The following table gives calculated values for 8 films that contain oxygen: the band gap and surface energy, obtained with PBE in GPAW 26.7.0.

```
crystal           crystal structure    film  band gap (eV)  surface energy (J/m²)
Al2CuAgO4(11-20)              P-6m2   7.3 Å          1.024                   1.21
ZrSiN2O(010)                     Cc   8.6 Å          2.478                   1.42
MnZnTeO(11-20)                 P3m1   3.9 Å          0.884                  -0.07
In2O3(10-11)                   R-3c   6.9 Å          1.655                   0.80
SiO2(001)                  P4_12_12  10.6 Å          3.707                   1.86
MgZnO2(010)                  Pmc2_1  17.0 Å          2.039                   0.92
Mg3CdO4(010)                   C2/m   6.2 Å          0.983                   1.63
NaNbO2(11-20)              P6_3/mmc   6.0 Å          0.000                   1.70
```

Comparing the band gap with the surface energy, no clear pattern appears in these data. No crystal in the table has a surface energy above that of SiO2(001), which is 1.86 J/m², and none has one below that of MnZnTeO(11-20), which is -0.07 J/m².